Computed work function, mean nearest-neighbour distance and surface energy of selected films with (100) faces

This table covers 8 films with (100) faces. For each of them it gives the work function, mean nearest-neighbour distance and surface energy. The values come from r2SCAN calculations run in the unnamed code.

| crystal | crystal structure | film | work function (eV) | mean nearest-neighbour distance (Å) | surface energy (J/m²) |
|---|---|---|---|---|---|
| TiTa2Si2(100) | P4/mbm | 9.9 Å | 4.282 | 2.5142 | 3.0 |
| Hf2TaSi2(100) | P4/mbm | 13.6 Å | 3.976 | 2.5739 | 2.8 |
| Nb8In(100) | I4/mmm | 4.9 Å | 3.559 | 2.6944 | 2.7 |
| YSc2In2N5(100) | C2/m | 14.0 Å | 5.050 | 2.2050 | 2.4 |
| GaNi7P2(100) | I4/mmm | 3.6 Å | 4.753 | 2.2204 | 1.9 |
| Zn3Ru(100) | I4/mmm | 5.6 Å | 4.496 | 2.5738 | 1.9 |
| TiIrO4(100) | Cmmm | 9.6 Å | 5.981 | 1.9190 | 1.6 |
| CuAg2Sn(100) | Pmn2_1 | 6.9 Å | 4.481 | 2.7877 | 0.8 |

Crystals with a larger mean nearest-neighbour distance mostly have a smaller work function. CuAg2Sn(100) and Hf2TaSi2(100) go against this tendency. CuAg2Sn(100) has the larger mean nearest-neighbour distance, 2.7877 Å against 2.5739 Å. Yet its work function is larger, 4.481 eV against 3.976 eV. Sorted by work function, the table starts with Nb8In(100) at 3.559 eV. It ends with TiIrO4(100) at 5.981 eV.